The following table gives calculated values for the mean nearest-neighbour distance, band gap and density of 8 crystals of space group Cm. The calculations were carried out in CP2K 2026.2 with LDA.

| crystal | mean nearest-neighbour distance (Å) | band gap (eV) | density (g/cm³) |
|---|---|---|---|
| P4SeS5 | 2.2369 | 0.000 | 3.30 |
| Al4Se3S | 2.3816 | 1.076 | 3.37 |
| Si4GeSn2C5 | 1.9710 | 0.000 | 5.13 |
| AlIn5AsPN4 | 2.1435 | 0.000 | 6.11 |
| Ga5InSb3P3 | 2.4304 | 0.000 | 5.24 |
| AlGa2SbAs2 | 2.4645 | 0.610 | 5.04 |
| MgCdHgO3 | 2.0539 | 0.000 | 7.30 |
| Ga2InSbAsP | 2.4335 | 0.177 | 5.38 |

In most cases, a crystal whose mean nearest-neighbour distance is larger also has a band gap that is larger. The tendency does not hold for every pair. Compare Ga2InSbAsP and Al4Se3S: Ga2InSbAsP has the larger mean nearest-neighbour distance (2.4335 Å against 2.3816 Å), while its band gap is smaller (0.177 eV against 1.076 eV). Of the crystals in the table, AlGa2SbAs2 has the largest mean nearest-neighbour distance, 2.4645 Å, and Si4GeSn2C5 has the smallest, 1.9710 Å.